For 15 crystals that contain oxygen, we calculated maximum atomic spin moments with PBE, using GPAW. The results are given in the following table. Only the mean atomic mass is not a calculated quantity here. It is fixed by the formula.

\begin{tabular}{lrrr}
\hline
crystal & structure & max. spin moment of an atom (μB) & mean atomic mass (u) \\
\hline
Fe2OF3 & Cmcm & 3.875 & 31 \\
BaSrMnCoO5 & Pmmm & 3.052 & 47 \\
NaCrO2 & C2/m & 2.619 & 27 \\
CrCoO4 & Cmcm & 2.461 & 29 \\
Ta2NbMoO8 & P-1 & 1.554 & 57 \\
Ni2CuO3 & Cmmm & 1.517 & 38 \\
HfVO4 & P2\_1/m & 0.957 & 49 \\
TiVO4 & P2\_1/m & 0.913 & 27 \\
GaInCuO4 & R3m & 0.596 & 45 \\
Ce2AlRuO6 & I4/m & 0.584 & 50 \\
TaOsBi2O8 & I-4 & 0.524 & 76 \\
AlGa2InCu2O8 & Pm & 0.521 & 38 \\
YTi4Cu3O12 & Im-3 & 0.433 & 33 \\
CaVO3 & cubic perovskite & 0.303 & 28 \\
Ti2NbSnO8 & Imm2 & 0.069 & 36 \\
\hline
\end{tabular}

In this table, the maximum atomic spin moment and the mean atomic mass show no clear relation to each other. A similar maximum atomic spin moment does not imply a similar mean atomic mass here. For TaOsBi2O8 the maximum atomic spin moment is 0.524 μB and the mean atomic mass 76 u, for AlGa2InCu2O8 the maximum atomic spin moment is 0.521 μB and the mean atomic mass 38 u.